The following table gives calculated values of density of states near the Fermi level and lattice parameter a for 6 crystals with the rock-salt structure. All calculations used TM and were run in VASP 6.6.1.

```
crystal	DOS within 0.2 eV of the Fermi level (states/eV per atom)	a (Å)
SnSb	0.4	6.05
CdO	0.2	4.72
ZnS	0.2	5.04
LiO	1.2	4.00
ZnTe	0.5	5.65
ZnSe	0.3	5.28
```

Knowing the density of states near the Fermi level of a crystal in this table says little about its lattice parameter a. Consider ZnS 0.2 states/eV per atom, ZnSe 0.3 states/eV per atom, ZnTe 0.5 states/eV per atom. Only one element is exchanged, each time for the next one down the group, and the density of states near the Fermi level rises every time.